Below, the change in volume per atom and distance to the site's neighbours of 14 point defects in crystals that contain aluminium are shown. These values were obtained from PBE calculations in VASP.

<table>
<tr><th>crystal</th><th>crystal structure</th><th>defect</th><th>change in volume (%)</th><th>mean distance to neighbours (Å)</th></tr>
<tr><td>Al2PN</td><td>R3m</td><td>25% Si</td><td>-3.270</td><td>1.7733</td></tr>
<tr><td>Al2GaN3</td><td>Cm</td><td>Ge-doped, cell of 24 atoms</td><td>2.425</td><td>1.9865</td></tr>
<tr><td>Al3InO6</td><td>R3</td><td>Ge-doped, cell of 40 atoms</td><td>2.414</td><td>2.1071</td></tr>
<tr><td>Sc2AlN3</td><td>P2/m</td><td>8.33% C</td><td>0.961</td><td>2.2001</td></tr>
<tr><td>GaAlN2</td><td>P-4m2</td><td>Ge-doped, cell of 32 atoms</td><td>5.544</td><td>2.2959</td></tr>
<tr><td>Hf5Al2C3</td><td>R-3m</td><td>6.67% Ta</td><td>-1.011</td><td>2.3060</td></tr>
<tr><td>AlGa3Sb4</td><td>P3m1</td><td>6.25% Sn</td><td>-0.201</td><td>2.6551</td></tr>
<tr><td>CrAl5</td><td>P6_322</td><td>Mn-doped, cell of 36 atoms</td><td>-0.244</td><td>2.7426</td></tr>
<tr><td>Al2Ga3Sb5</td><td>I-4m2</td><td>4% Bi</td><td>0.229</td><td>2.7550</td></tr>
<tr><td>GaAlAs2</td><td>Pmn2_1</td><td>Pb-doped, cell of 32 atoms</td><td>2.780</td><td>2.7852</td></tr>
<tr><td>AlSb</td><td>zinc blende</td><td>6.25% Te</td><td>0.790</td><td>2.7912</td></tr>
<tr><td>TaNbAl10</td><td>P312</td><td>10% Sn</td><td>4.573</td><td>2.9393</td></tr>
<tr><td>AlGa2InSb4</td><td>Pm</td><td>Pb-doped, cell of 32 atoms</td><td>1.088</td><td>2.9596</td></tr>
<tr><td>Al</td><td>fcc</td><td>1.85% Pb</td><td>2.064</td><td>2.9911</td></tr>
</table>

Of all entries, the change in volume per atom of Ge-doped GaAlN2 is largest (5.544 %). That of Al2PN with 25% Si is smallest (-3.270 %). In this table, no clear relation is seen between change in volume per atom and distance to the site's neighbours.